What follows is a table of 13 selenium-doped crystals that contain oxygen together with their maximum gap near the Fermi level and distance to the site's neighbours. The values are not measured but calculated, using PBEsol as implemented in the unnamed plane-wave code.

```
crystal    crystal structure                      defect  max. gap near the Fermi level (eV)  mean distance to neighbours (Å)
MoBi6O12                 R-3  Se-doped, cell of 38 atoms                               1.742                             2.73
Ba2LaTaO6                R-3  Se-doped, cell of 30 atoms                               2.474                             2.68
CaSnO3                   R-3  Se-doped, cell of 40 atoms                               2.243                             2.59
Ta2O5                   Cmmm  Se-doped, cell of 42 atoms                               1.454                             2.59
ZnSnO3                   R-3  Se-doped, cell of 40 atoms                               1.607                             2.46
GaInO3              P6_3/mmc  Se-doped, cell of 30 atoms                               0.814                             2.46
MgAl2O4               spinel  Se-doped, cell of 56 atoms                               3.699                             2.37
Sr2TaAlO6              Fm-3m  Se-doped, cell of 40 atoms                               2.993                             2.34
CaGe2O5                 Pbam  Se-doped, cell of 32 atoms                               1.159                             2.31
CuScO2              P6_3/mmc  Se-doped, cell of 32 atoms                               1.726                             2.25
CaSiO3      cubic perovskite  Se-doped, cell of 40 atoms                               2.372                             2.17
InGaZnO4                 R3m  Se-doped, cell of 28 atoms                               1.542                             2.15
Mg2SiO4               spinel  Se-doped, cell of 28 atoms                               2.064                             2.13
```

The largest maximum gap near the Fermi level in the table belongs to Se-doped MgAl2O4 and the smallest to Se-doped GaInO3, the two values being 3.699 eV and 0.814 eV. The maximum gap near the Fermi level and the distance to the site's neighbours of these crystals do not appear to be related in any clear way.